Using the unnamed code, PBEsol calculations were carried out for 14 point defects in crystals that contain oxygen. The table holds their calculated distance to the site's neighbours, maximum gap near the Fermi level and maximum atomic spin moment.

| crystal | crystal structure | defect | mean distance to neighbours (Å) | max. gap near the Fermi level (eV) | max. spin moment of an atom (μB) |
|---|---|---|---|---|---|
| SiO2 | P3_221 | 8.33% Li | 1.817 | 4.714 | 0.525 |
| HfO2 | Pca2_1 | Cu-doped, cell of 24 atoms | 2.145 | 3.627 | 0.311 |
| HfPbO3 | R3c | Ag-doped, cell of 30 atoms | 2.623 | 2.814 | 0.158 |
| ZrSiO4 | I4_1/a | 12.5% N | 1.738 | 2.706 | 0.488 |
| LiTaO3 | R3c | Pb-doped, cell of 40 atoms | 2.140 | 2.651 | 0.106 |
| YNbO4 | C2/c | 12.5% N | 1.972 | 2.354 | 0.505 |
| Zr2HfTiO8 | C222 | 16.7% V | 1.959 | 2.231 | 0.718 |
| Al3GaO6 | Cm | Pb-doped, cell of 30 atoms | 2.293 | 1.912 | 0.139 |
| ZnSiO3 | Imm2 | N-doped, cell of 50 atoms | 1.948 | 1.688 | 0.468 |
| Ca2NbBiO6 | Amm2 | La-doped, cell of 40 atoms | 2.345 | 1.412 | 0.072 |
| Ta2O5 | Cmmm | 10% N, +0.8% biaxial strain in the (001) plane | 1.938 | 1.127 | 0.495 |
| In2CdO4 | spinel | Zn-doped, cell of 56 atoms | 2.102 | 0.754 | 0.109 |
| Ni2SiO4 | spinel | P-doped, cell of 56 atoms | 1.564 | 0.613 | 1.563 |
| ZnO | wurtzite | N-doped, cell of 36 atoms | 1.925 | 0.549 | 0.254 |

The maximum gap near the Fermi level was largest for SiO2 with 8.33% Li, with 4.714 eV, and smallest for N-doped ZnO, with 0.549 eV. Across the entries, the maximum gap near the Fermi level and the distance to the site's neighbours varied without a clear pattern between them.